Computed effective electron mass, volume per atom and band gap for crystals that contain gallium

The following table presents calculated values of the effective electron mass, volume per atom and band gap for 11 crystals that contain gallium. The calculations were performed in VASP with PBEsol.

| crystal | structure | electron mass (mₑ) | volume per atom (Å³) | band gap (eV) |
|---|---|---|---|---|
| GaInCu2O4 | C2/m | 0.456 | 12.307 | 0.478 |
| AlGa4As4P | R3m | 0.059 | 22.193 | 0.797 |
| Al5GaSb6 | Cm | 0.102 | 29.221 | 0.805 |
| Ga2AsP | Cmm2 | 0.068 | 21.317 | 1.075 |
| Al2GaInSe6 | P1 | 0.159 | 25.566 | 1.265 |
| Ga4SnSe7 | Pc | 0.247 | 26.164 | 1.647 |
| YSc3Ga3In2N9 | P31m | 0.563 | 11.237 | 1.793 |
| Y2Al3GaN6 | P1 | 0.598 | 12.541 | 2.230 |
| Rb4AlGa3O8 | P-4m2 | 0.344 | 17.680 | 2.786 |
| ScAl4Ga3N8 | Cm | 0.264 | 11.250 | 3.061 |
| Na2Ga2SiGe3O12 | P1 | 0.348 | 11.262 | 3.164 |

A tendency can be observed for the volume per atom to be smaller in crystals whose effective electron mass is larger, though not without exceptions. The tendency does not hold for Ga4SnSe7 and Ga2AsP. The effective electron mass is 0.247 mₑ for Ga4SnSe7 and 0.068 mₑ for Ga2AsP, but the volume per atom of Ga4SnSe7, 26.164 Å³, is larger than the 21.317 Å³ of Ga2AsP.